Calculated c-axis product of resistivity and mean free path and Drude plasma energy for 8 crystals of space group P4/mmm. Method PBEsol, program ABINIT.

| crystal | c-axis product of resistivity and mean free path (×10⁻¹⁶ Ω m²) | Drude plasma energy (eV) |
|---|---|---|
| RhIr | 3.774 | 9.873 |
| TaNbC2 | 7.096 | 7.778 |
| PdPt | 4.276 | 7.772 |
| AuPt | 8.603 | 6.892 |
| AgPt | 14.805 | 6.861 |
| AlRu2Si | 9.852 | 6.545 |
| TiAl | 9.953 | 4.943 |
| ZrHfC2 | 28.807 | 3.219 |

- In most rows a higher Drude plasma energy goes with a smaller c-axis product of resistivity and mean free path.
- Counterexample: Drude plasma energy of TaNbC2 is higher than that of PdPt (7.778 eV, 7.772 eV), yet the c-axis product of resistivity and mean free path of TaNbC2 is larger (7.096 ×10⁻¹⁶ Ω m², 4.276 ×10⁻¹⁶ Ω m²).
- Range of c-axis product of resistivity and mean free path: from 3.774 ×10⁻¹⁶ Ω m² for RhIr to 28.807 ×10⁻¹⁶ Ω m² for ZrHfC2.